Crystals that contain sodium and their band gap and effective hole mass

Listed below are 15 crystals that contain sodium together with their band gap and effective hole mass. These values were obtained from calculations with MS2 performed in GPAW.

| crystal | structure | band gap (eV) | hole mass (mₑ) |
|---|---|---|---|
| NaCNO | R3m | 4.82 | 2.41 |
| NaH | rock salt | 4.32 | 1.55 |
| Na3LiI4 | P-43m | 4.56 | 1.43 |
| Na4H3I | Pm-3m | 3.43 | 1.39 |
| Na2HI | P4/mmm | 3.39 | 1.38 |
| NaCl | rock salt | 5.96 | 1.35 |
| NaLaSe2 | R-3m | 2.38 | 1.23 |
| NaBr | rock salt | 5.00 | 1.08 |
| Na3LiH4 | Pm-3m | 4.02 | 1.06 |
| NaI | rock salt | 4.49 | 0.85 |
| Na2Te | antifluorite | 2.69 | 0.74 |
| NaLi2P | Heusler | 1.92 | 0.40 |
| NaLi2As | Heusler | 1.50 | 0.32 |
| Na3Sb | Fm-3m | 1.01 | 0.26 |
| NaBeBi | P6_3/mmc | 0.97 | 0.20 |

On the whole, the band gap increased with the effective hole mass, so that crystals with a larger effective hole mass mostly had a larger band gap. A comparison of NaH and NaCl gave a contrary result: NaH had a larger effective hole mass (1.55 mₑ, against 1.35 mₑ for NaCl), but its band gap was smaller (4.32 eV, against 5.96 eV). Another exception involved Na4H3I and NaBr. Although Na4H3I had the larger effective hole mass, at 1.39 mₑ against 1.08 mₑ for NaBr, its band gap of 3.43 eV was smaller than the 5.00 eV found for NaBr. The largest effective hole mass in the table was found for NaCNO (2.41 mₑ), the smallest for NaBeBi (0.20 mₑ).